The distance to the site's neighbours, density of states near the Fermi level, substitution energy and change in volume per atom of 11 chromium-doped crystals were calculated with r2SCAN in the unnamed code and are tabulated below.

| crystal | crystal structure | defect | mean distance to neighbours (Å) | DOS within 0.4 eV of the Fermi level (states/eV per atom) | substitution energy (eV) | change in volume (%) |
|---|---|---|---|---|---|---|
| Ni | fcc | Cr-doped, cell of 27 atoms | 2.47 | 1.18 | 0.30 | 0.951 |
| Ir | fcc | Cr-doped, cell of 27 atoms | 2.67 | 0.81 | −0.84 | −0.701 |
| Mo | bcc | Cr-doped, cell of 32 atoms | 2.70 | 0.61 | 0.61 | −0.758 |
| MnPd | CsCl type | Cr-doped, cell of 32 atoms | 2.71 | 0.48 | 0.83 | 0.032 |
| IrO2 | P4_2/mnm | Cr-doped, cell of 24 atoms | 1.95 | 0.40 | −3.86 | −0.985 |
| VB2 | P6/mmm | Cr-doped, cell of 24 atoms | 2.28 | 0.38 | 1.60 | −0.553 |
| Cu | fcc | Cr-doped, cell of 27 atoms | 2.56 | 0.29 | 0.68 | 1.344 |
| Fe2Co3Ge | P-3m1 | Cr-doped, cell of 36 atoms | 2.53 | 0.27 | 0.30 | −0.037 |
| Rh2WO6 | P4_2/mnm | Cr-doped, cell of 36 atoms | 1.94 | 0.25 | 1.58 | −1.486 |
| WMo2C3 | P-6m2 | Cr-doped, cell of 24 atoms | 2.15 | 0.21 | 0.95 | −1.553 |
| NbN | WC type | Cr-doped, cell of 36 atoms | 2.18 | 0.11 | 2.27 | −1.319 |

A higher substitution energy tends to go with a lower density of states near the Fermi level. Although the substitution energy of Cr-doped MnPd is higher than that of Cr-doped Fe2Co3Ge (0.83 eV against 0.30 eV), its density of states near the Fermi level is higher (0.48 states/eV per atom against 0.27 states/eV per atom). The comparison of Cr-doped Ni with Cr-doped IrO2 also runs counter to the tendency. The substitution energy of Cr-doped Ni is higher (0.30 eV against −3.86 eV), while its density of states near the Fermi level (1.18 states/eV per atom) is higher than that of Cr-doped IrO2 (0.40 states/eV per atom). Among these crystals the substitution energy is highest for Cr-doped NbN (2.27 eV) and lowest for Cr-doped IrO2 (−3.86 eV). The defects are neutral, and their energies refer to atoms exchanged with the pure elements.